**Crystals of space group P-6m2 and their bulk modulus, elastic constant C13, shear modulus and maximum zone-centre phonon frequency without LO shift**

The following table holds calculated bulk modulus, elastic constant C13, shear modulus and maximum zone-centre phonon frequency without LO shift for 17 crystals of space group P-6m2. UPET was used with PET-OMat-S for all of them.

```
crystal     bulk modulus (GPa)  C13 (GPa)  shear modulus (GPa)  max. phonon at Γ, no LO shift (cm⁻¹)
MgZrCu2O4               128.08         92                18.71                                520.97
CoAg2Sn2                 91.15         58                38.79                                204.04
Y2Mn2N3Cl3               48.92         15                19.74                                568.40
Cd3Ge3B2C2               83.65         48                21.24                                636.59
Ni2AsP                  149.85        108                48.26                                300.81
AlGaIn2O6               173.67        121                80.10                                699.15
TaNb4C2N3               293.68        152               172.59                                667.17
TiZnIn2N4               134.42         73                49.23                                544.78
Co2AsP                  179.17        133                65.23                                320.74
Nb4CrC2N3               308.40        160               201.18                                675.71
NiAg3                   105.61         69                33.35                                213.68
NbMo3N4                 344.55        198               213.14                                620.95
HfAlWC                  173.78        126               102.78                                643.93
Ta4AlInC2               178.10        122               106.54                                662.23
Ni7Sn4                  136.86         65                44.91                                263.24
Ru3Si2                  218.33        142                14.61                                420.45
Sc5GaN6                 156.86         97                70.29                                655.79
```

As a rule, a higher shear modulus goes with a higher bulk modulus in this table. Compare TiZnIn2N4 with Ru3Si2. TiZnIn2N4 has a shear modulus of 49.23 GPa, Ru3Si2 one of 14.61 GPa. Still, TiZnIn2N4 has a lower bulk modulus, with 134.42 GPa against 218.33 GPa. The shear modulus ranges from 14.61 GPa for Ru3Si2 to 213.14 GPa for NbMo3N4. Split the table into two groups. The 3 crystals that contain niobium have a mean shear modulus of 195.64 GPa. The rest have a mean of 50.98 GPa.